Below are 12 point defects in crystals that contain hafnium with their gap between filled and empty levels and defect formation energy. Each value was computed in Quantum ESPRESSO at the PBEsol level.

```
crystal      crystal structure                                                                                        defect  gap between filled and empty levels (eV)  defect formation energy (eV)
SrHfSb2Te2                Pmm2   Sr-on-Te antisite (9-fold site), −0.75% biaxial strain in the (100) plane, cell of 24 atoms                                     0.000                          1.66
HfC                zinc blende                                                                   C vacancy, cell of 31 atoms                                     0.000                          0.90
HfSiO4                    Cmmm                                                              H interstitial, cell of 25 atoms                                     0.000                          0.68
HfGe5N8                    I-4                                                    N vacancy (next to 3 Ge), cell of 27 atoms                                     0.000                          2.45
Sr2HfTiO6                 I4/m                                                     O vacancy (4-fold site), cell of 29 atoms                                     0.000                          6.39
HfSiC2                     R3m                                                                  Hf vacancy, cell of 27 atoms                                     0.000                          7.31
ZrHf3O8                   Pmm2                                                             Li interstitial, cell of 25 atoms                                     0.000                          2.08
Hf4Ni4Si3Pb              P-43m                                                    Hf vacancy (site 1 of 2), cell of 23 atoms                                     0.000                          5.11
HfWO4                     P2_1                                                     O vacancy (site 4 of 4), cell of 23 atoms                                     0.046                          5.63
Zr2HfS6                      –                                                           Zr vacancy, sheet, cell of 26 atoms                                     1.364                          7.10
HfGeO4                    Cmmm  O vacancy (next to 1 Ge and 2 Hf), −0.8% biaxial strain in the (010) plane, cell of 23 atoms                                     1.752                          5.26
HfTiO4                   I-4m2                  Ti-on-Hf antisite, −1.6% biaxial strain in the (001) plane, cell of 30 atoms                                     2.424                          1.22
```

The defect formation energy spans from 0.68 eV for the H interstitial in HfSiO4 to 7.31 eV for the Hf vacancy in HfSiC2. No clear trend links the defect formation energy to the gap between filled and empty levels here.